## Crystals that contain silicon: mean nearest-neighbour distance and net spin moment per atom

VASP 6.6.1 calculations at the PBEsol level provide the mean nearest-neighbour distance and net spin moment per atom listed here for 9 crystals that contain silicon. The column for mean atomic mass is derived from the formula alone.

```
crystal      structure  mean nearest-neighbour distance (Å)  mean atomic mass (u)  net moment per atom (μB)
Ca2FeMoSi2       P-4m2                               2.6394                    48                      0.37
CaMnSi          P4/nmm                               2.5682                    41                      0.61
VPt4Si3             Pm                               2.4215                   114                      0.22
CoNi2Pt3Si3      I-4m2                               2.3967                    94                      0.02
Co3Pd3Si2Ge        P-6                               2.3533                    69                      0.19
Co6Ni2Si3Ge         Pm                               2.2991                    52                      0.17
MnCo3Si4            R3                               2.2817                    43                      0.18
Ti6VSiC4         P-6m2                               2.1992                    35                      0.05
VSi2BiO8         I-4m2                               1.7265                    37                      0.05
```

The largest mean nearest-neighbour distance in the table belongs to Ca2FeMoSi2 (2.6394 Å), the smallest to VSi2BiO8 (1.7265 Å). Crystals with a larger mean nearest-neighbour distance mostly have a larger net spin moment per atom as well. Not every pair follows this. For CoNi2Pt3Si3, the mean nearest-neighbour distance is larger than for MnCo3Si4 (2.3967 Å against 2.2817 Å), but the net spin moment per atom is smaller (0.02 μB against 0.18 μB).